## Lattice parameter b, lattice parameter c and volume per atom for a set of crystals of space group P2/c that contain nitrogen

Using PBE in VASP, I worked out the lattice parameter b, lattice parameter c and volume per atom for 7 crystals of space group P2/c that contain nitrogen, and these calculated values make up the table below.

| crystal | b (Å) | c (Å) | volume per atom (Å³) |
|---|---|---|---|
| MnMoN | 5.7119 | 4.9003 | 11.028 |
| Ti4CN | 5.9404 | 5.3480 | 13.074 |
| Hf4CN | 6.3913 | 5.7199 | 16.137 |
| Zr4CN | 6.4905 | 5.8228 | 16.961 |
| CaMgZnN2 | 7.0152 | 6.0749 | 13.017 |
| MgZnPbN2 | 7.1506 | 6.1927 | 14.589 |
| SrMgZnN2 | 7.2013 | 6.2344 | 14.242 |

The lattice parameter c ranges from 4.9003 Å for MnMoN up to 6.2344 Å for SrMgZnN2. If the table is arranged by lattice parameter b, it is also arranged by lattice parameter c, since the two orders match completely.